## Overview of electron affinity, band gap and ionisation energy for films that contain arsenic

For 13 films that contain arsenic we calculated the electron affinity, band gap and ionisation energy with HSE06@PBE in GPAW, and the results are in the table below. The structures used here come from an earlier relaxation with PBE.

| crystal | crystal structure | film | electron affinity (eV) | band gap (eV) | ionisation energy (eV) |
|---|---|---|---|---|---|
| Al3SbAs2(11-20) | P3m1 | 6.3 Å | 4.75 | 0.749 | 5.50 |
| Al2Ga3As3P2(100) | Imm2 | 6.0 Å | 4.72 | 1.008 | 5.72 |
| InAs(110) | – | 11 Å, As at the surface | 4.13 | 1.039 | 5.17 |
| Al2SbAs(11-20) | R3m | 10.6 Å | 4.19 | 1.109 | 5.29 |
| GaIn2As3(11-20) | – | 11 Å, As at the surface | 4.09 | 1.154 | 5.24 |
| In5AsP4(100) | Imm2 | 6.4 Å | 4.32 | 1.220 | 5.54 |
| GaInAsP(11-20) | P3m1 | 6.2 Å | 4.12 | 1.653 | 5.77 |
| AlAs(110) | zinc blende | 12.2 Å | 4.03 | 1.705 | 5.74 |
| GaAlAs2(11-20) | R3m | 8.1 Å | 3.78 | 1.741 | 5.52 |
| Al4As3P(010) | Cm | 8.0 Å | 3.96 | 1.909 | 5.87 |
| Ga4SbAsP2(100) | – | 8 Å, Sb at the surface | 3.52 | 1.996 | 5.52 |
| Ga2AsP(100) | – | 8 Å, As at the surface | 3.53 | 2.205 | 5.73 |
| Al2AsP(11-20) | P3m1 | 11.9 Å | 3.59 | 2.306 | 5.90 |

There is a rough trend that the electron affinity is smaller where the band gap is larger. The trend breaks for In5AsP4(100) and InAs(110). In5AsP4(100) has a band gap of 1.220 eV and InAs(110) one of 1.039 eV, yet the electron affinity is 4.32 eV for In5AsP4(100) and 4.13 eV for InAs(110), so larger for In5AsP4(100). We see this again for Al2AsP(11-20) compared with Ga4SbAsP2(100): the band gap is 2.306 eV for Al2AsP(11-20) and 1.996 eV for Ga4SbAsP2(100), so Al2AsP(11-20) has the larger band gap, but the electron affinity of Al2AsP(11-20) is larger at 3.59 eV versus 3.52 eV. Looking at the 7 crystals that contain phosphorus, their band gap averages 1.757 eV. The other crystals average 1.250 eV. The band gap ranges from 0.749 eV for Al3SbAs2(11-20) up to 2.306 eV for Al2AsP(11-20).